Point defects in crystals that contain tin: outward shift of the neighbours, maximum shift of a host atom and gap between filled and empty levels

Calculations with r2SCAN, performed in the unnamed code, yield the outward shift of the neighbours, maximum shift of a host atom and gap between filled and empty levels of the 10 point defects in crystals that contain tin listed below.

```
crystal      crystal structure                                                             defect  mean outward shift of neighbours (Å)  max. shift of a host atom (Å)  gap between filled and empty levels (eV)
Si2GeSnO8                   P1                          O vacancy (site 2 of 8), cell of 23 atoms                                  -0.1                          0.449                                     4.182
Sn3PbTe4                  Cmmm                  Te-on-Sn antisite (site 2 of 2), cell of 32 atoms                                   0.1                          0.106                                     0.000
SnPb3Se4                Pmn2_1                  Sn-on-Se antisite (site 2 of 3), cell of 32 atoms                                   0.0                          0.375                                     0.000
Sn3Te2S                  P-3m1                                       Te vacancy, cell of 23 atoms                                  -0.2                          0.550                                     0.308
CuAgHgSnTe4                I-4                                Hg-on-Cu antisite, cell of 32 atoms                                   0.2                          0.251                                     0.000
CdSnAs2                  P-4m2                                       As vacancy, cell of 31 atoms                                  -0.1                          0.404                                     0.000
Os3Sn15O14                  Cm                         O vacancy (site 6 of 10), cell of 31 atoms                                   0.0                          0.334                                     1.719
Mg2SnPbSe4                Pmm2                  Sn-on-Mg antisite (site 1 of 2), cell of 32 atoms                                   0.1                          0.180                                     0.557
Hf3SnSe2S6                   –  Se-on-S antisite (next to 2 Hf and 1 Sn), sheet, cell of 36 atoms                                   0.0                          0.094                                     0.319
MgCdSn2O6                   R3                                Cd-on-Mg antisite, cell of 40 atoms                                   0.1                          0.163                                     2.346
```

The largest maximum shift of a host atom in the table belongs to the Te vacancy in Sn3Te2S, with 0.550 Å, and the smallest to the Se-on-S antisite in Hf3SnSe2S6, with 0.094 Å. Crystals with a larger outward shift of the neighbours tend to have a smaller maximum shift of a host atom. An exception is the Hg-on-Cu antisite in CuAgHgSnTe4 compared with the Se-on-S antisite in Hf3SnSe2S6. Although the Hg-on-Cu antisite in CuAgHgSnTe4 has the larger outward shift of the neighbours, 0.2 Å against 0.0 Å, its maximum shift of a host atom of 0.251 Å is larger than the 0.094 Å of the Se-on-S antisite in Hf3SnSe2S6.